Manganese-doped crystals: distance to the site's neighbours and substitution energy

Each row of the table is one of 8 manganese-doped crystals. The columns give the distance to the site's neighbours and substitution energy. All entries were obtained with PBEsol in the unnamed plane-wave code.

\begin{tabular}{lrrrr}
\hline
crystal & crystal structure & defect & mean distance to neighbours (Å) & substitution energy (eV) \\
\hline
NiO & R-3m & Mn-doped, cell of 28 atoms & 2.093 & -1.42 \\
TiMo3N4 & P-6m2 & Mn-doped, cell of 32 atoms & 2.166 & 0.83 \\
VRu & CsCl type & Mn-doped, cell of 32 atoms & 2.620 & -0.03 \\
FeNiPt2 & P4/mmm & Mn-doped, cell of 32 atoms & 2.675 & -0.38 \\
Ta5W4Mo & P4/mmm & Mn-doped, cell of 40 atoms & 2.719 & 0.79 \\
TiVGe4 & F222 & Mn-doped, cell of 36 atoms & 2.725 & 1.07 \\
TiAu2 & I4/mmm & Mn-doped, cell of 27 atoms & 2.806 & 1.30 \\
TiAg & P4/nmm & Mn-doped, cell of 32 atoms & 2.811 & 1.00 \\
\hline
\end{tabular}

The highest substitution energy in the table belongs to Mn-doped TiAu2, with 1.30 eV. The lowest belongs to Mn-doped NiO, with -1.42 eV. Where the distance to the site's neighbours is larger, the substitution energy is mostly higher too. An exception appears with Mn-doped FeNiPt2 and Mn-doped TiMo3N4. With 2.675 Å, Mn-doped FeNiPt2 has the larger distance to the site's neighbours, while Mn-doped TiMo3N4 has 2.166 Å. The substitution energy of Mn-doped FeNiPt2, -0.38 eV, is lower than the 0.83 eV of Mn-doped TiMo3N4. Split the table into the 4 crystals that contain titanium and the others. The mean substitution energy is 1.05 eV in the first group. It is -0.26 eV in the second. The energies are for neutral defects. The pure elements serve as the source and sink of exchanged atoms.